Notes on mean nearest-neighbour distance, surface energy and density of states near the Fermi level of films with (100) faces

The table below lists the mean nearest-neighbour distance, surface energy and density of states near the Fermi level of 10 films with (100) faces, which I calculated with LDA in GPAW.

```
crystal        crystal structure   film  mean nearest-neighbour distance (Å)  surface energy (J/m²)  DOS within 0.2 eV of the Fermi level (states/eV per atom)
Si3Ge2C(100)               I-4m2  7.2 Å                                2.124                  1.103                                                      0.229
PdSe2(100)                  Pa-3  9.3 Å                                2.439                  0.450                                                      0.411
LaGa3Pd(100)               I-4m2  8.5 Å                                2.592                  1.287                                                      0.424
LiZrSiP(100)              P4/nmm  7.1 Å                                2.427                  2.104                                                      0.429
InAu3(100)                  Pmmn  7.0 Å                                2.895                  0.971                                                      0.429
NaZn2Ga2(100)             I4/mmm  4.0 Å                                2.558                  0.745                                                      0.429
W3Si4Ge2(100)               C2/m  5.9 Å                                2.438                  2.570                                                      0.444
Si2GeC(100)               Pmn2_1  5.0 Å                                1.987                  1.523                                                      0.446
MnGaSn(100)               P4/nmm  4.0 Å                                2.519                  1.329                                                      0.663
Nb2AsP(100)                 Imm2  8.4 Å                                2.463                  2.860                                                      0.695
```

Sorting by density of states near the Fermi level roughly sorts by surface energy too, since higher densities of states near the Fermi level tend to come with higher surface energies. One pair that does not fit is InAu3(100) (density of states near the Fermi level 0.429 states/eV per atom, surface energy 0.971 J/m²) and LaGa3Pd(100) (density of states near the Fermi level 0.424 states/eV per atom, surface energy 1.287 J/m²). The density of states near the Fermi level of InAu3(100) is higher, and still its surface energy is lower.